## Table of band gaps for crystals that contain oxygen

Here are band gaps for 13 crystals that contain oxygen. The calculations used PBE and were carried out in FLEUR. The crystal structures were relaxed with LDA before these calculations. The mean atomic mass is not a result of the calculations. It follows from the formula. With PBE, calculated band gaps typically fall short of measured ones.

```
crystal    structure  band gap (eV)  mean atomic mass (u)
HfSiO4         I-4m2          4.167                 45.10
Sr2SnPbO6     P4/mmm          0.000                 59.71
YAlO3            R-3          4.888                 32.78
TiMnPb2O6     P4/mmm          0.000                 61.32
SrNbTeO2      P4/mmm          0.000                 68.02
HfO2        P4_2/nmc          4.655                 70.16
Sr2NbAlO6     P4/mmm          0.582                 39.11
VO2         fluorite          0.000                 27.65
TiSnPb2O6     P4/mmm          1.832                 67.70
GaInO3      P6_3/mmc          1.806                 46.51
ZrHfPb2O6     P4/mmm          2.463                 78.01
CeO2        fluorite          2.080                 57.37
ZnO         P4_2/mnm          0.856                 40.69
```

For the 3 crystals that contain hafnium, the band gap averages 3.762 eV. For all others it averages 1.204 eV. The band gap does not follow the mean atomic mass in any clear way here.